Density of states near the Fermi level and volume per atom in a set of crystals of three elements

Here are 11 crystals of three elements. For each one the table gives the density of states near the Fermi level and volume per atom. These are calculated values, from RPBE runs in GPAW 26.7.0.

| crystal | structure | DOS within 0.2 eV of the Fermi level (states/eV per atom) | volume per atom (Å³) |
|---|---|---|---|
| BaPd2As2 | I4/mmm | 0.48 | 22.63 |
| HfRuN2 | P4/mmm | 0.69 | 11.17 |
| LaMn2Si2 | I4/mmm | 0.64 | 17.60 |
| NbNiPt | Imm2 | 0.74 | 14.93 |
| LaFe2Si2 | I4/mmm | 0.76 | 16.77 |
| Al2NiRh | P4/mmm | 0.45 | 13.20 |
| LaIrSi3 | I4mm | 0.33 | 18.63 |
| AlSbP2 | P-4m2 | 0.31 | 25.99 |
| BeCo2Ge | Heusler | 0.53 | 10.65 |
| SrPd2As2 | I4/mmm | 0.42 | 21.14 |
| GeSn3Pb2 | Imm2 | 0.20 | 37.88 |

LaFe2Si2 has the highest density of states near the Fermi level in the table, at 0.76 states/eV per atom. GeSn3Pb2 has the lowest density of states near the Fermi level, at 0.20 states/eV per atom. On the whole, a crystal with a higher density of states near the Fermi level has a smaller volume per atom. This is a tendency, not a law. LaFe2Si2 is an exception. Its density of states near the Fermi level is higher than that of BeCo2Ge (0.76 states/eV per atom against 0.53 states/eV per atom). Yet its volume per atom is larger: 16.77 Å³ against 10.65 Å³. Likewise, compare LaMn2Si2 with Al2NiRh. With 0.64 states/eV per atom, LaMn2Si2 has the higher density of states near the Fermi level, while Al2NiRh has 0.45 states/eV per atom. Still, the volume per atom of LaMn2Si2 is larger: 17.60 Å³, whereas Al2NiRh has 13.20 Å³.